Computed values for crystals of space group P4_2/mnm: mean nearest-neighbour distance and band gap

The table below lists the mean nearest-neighbour distance and band gap of 10 crystals of space group P4_2/mnm, all calculated with r2SCAN in VASP 6.6.1.

```
crystal   mean nearest-neighbour distance (Å)  band gap (eV)
HfNi4P2                                 2.290            0.0
TiSe2                                   2.493            0.0
BeSe                                    2.215            3.3
PbBr2                                   3.030            3.0
MgTe                                    2.779            3.1
Ta2CoO6                                 1.993            1.6
Be                                      2.157            0.0
Ga3Ir                                   2.451            0.2
TiS2                                    2.370            0.0
Fe2TeSe6                                2.435            0.0
```

Knowing the band gap of a crystal in this table does not allow a reliable guess at its mean nearest-neighbour distance. The values of mean nearest-neighbour distance span the interval between Ta2CoO6, at 1.993 Å, and PbBr2, at 3.030 Å.